# Crystals that contain lead: mean nearest-neighbour distance, formation energy and density

Here we collect the mean nearest-neighbour distance, formation energy and density of 19 crystals that contain lead. The values come from calculations with SevenNet-0, run in SevenNet 0.13.0.

| crystal | structure | mean nearest-neighbour distance (Å) | formation energy (eV/atom) | density (g/cm³) |
|---|---|---|---|---|
| PbBi | CsCl type | 3.466 | 0.0452 | 10.782 |
| FePdSn2Pb2 | C2 | 2.850 | -0.0383 | 10.160 |
| HfPbO3 | P4mm | 2.153 | -2.6053 | 9.896 |
| ZrHf3Pb4O12 | I4mm | 2.149 | -2.5677 | 9.296 |
| ZrTaPb2O6 | P4/mmm | 2.222 | -2.2609 | 9.076 |
| ZrRuPb2O6 | C2/m | 2.138 | -1.7086 | 8.600 |
| ZrHfTiPb3O9 | P3m1 | 2.094 | -2.4633 | 8.446 |
| ZrSnPb2O6 | I4/m | 2.206 | -1.9598 | 8.368 |
| ZrSnPb2O6 | R3m | 2.145 | -1.9635 | 8.126 |
| Zr3HfPb4O12 | I4mm | 2.150 | -2.4938 | 8.125 |
| YGaPb | P-62m | 2.979 | -0.4647 | 8.059 |
| PbSe | rock salt | 3.111 | -0.5754 | 7.888 |
| La2Cu2PbO6 | I4/mmm | 2.144 | -1.9451 | 7.731 |
| PbTiO3 | Amm2 | 1.994 | -2.3453 | 7.730 |
| Zr2TiPb3O9 | Amm2 | 2.078 | -2.4109 | 7.628 |
| Ba4Zr2SnPbO12 | I4/mmm | 2.291 | -2.6276 | 6.712 |
| Sn3PbTe4 | Pm-3m | 3.228 | -0.3463 | 6.628 |
| CsPbBr3 | Pnma | 3.152 | -1.4425 | 4.723 |
| BaPbCl2F2 | R-3m | 2.834 | -2.3399 | 4.705 |

Of all crystals here, PbBi has the highest density, with 10.782 g/cm³. At the other end is BaPbCl2F2, with 4.705 g/cm³. The formation energy and the density appear unrelated in this table. With -2.6053 eV/atom and -2.6276 eV/atom, HfPbO3 and Ba4Zr2SnPbO12 hardly differ in formation energy. In density they clearly do, with 9.896 g/cm³ and 6.712 g/cm³.